## Crystals of three elements: density of states near the Fermi level and Fermi velocity

For 10 crystals of three elements we calculated density of states near the Fermi level and Fermi velocity with PBEsol+D3(BJ), using GPAW, and collected the results in the table. These calculations start from structures that had already been relaxed with r2SCAN. The mean atomic mass is not a result of the calculations. It follows directly from the formula.

```
crystal  structure  DOS within 0.2 eV of the Fermi level (states/eV per atom)  mean Fermi velocity (×10⁵ m/s)  mean atomic mass (u)
In2BiP         R3m                                                       0.15                           3.766                 117.4
Ag2AuGe      F-43m                                                       0.19                          10.623                 121.3
LiGaTe2       P3m1                                                       0.22                           3.540                  83.0
GePb2C         R3m                                                       0.25                           5.602                 124.8
Li2AuSn      F-43m                                                       0.25                          10.539                  82.4
AlInAs2      P-3m1                                                       0.38                           6.529                  72.9
In2BiAs      P-4m2                                                       0.44                           9.487                 128.4
Zn2AuGe      F-43m                                                       0.46                           9.704                 100.1
InAuSb2       P3m1                                                       0.56                           6.213                 138.8
ZnCuO2        P3m1                                                       0.68                           2.171                  40.2
```

Knowing the Fermi velocity of a crystal in this table tells little about its mean atomic mass. A mean Fermi velocity of 9.270 ×10⁵ m/s holds for the 4 crystals that contain gold, compared with 5.183 ×10⁵ m/s for the others.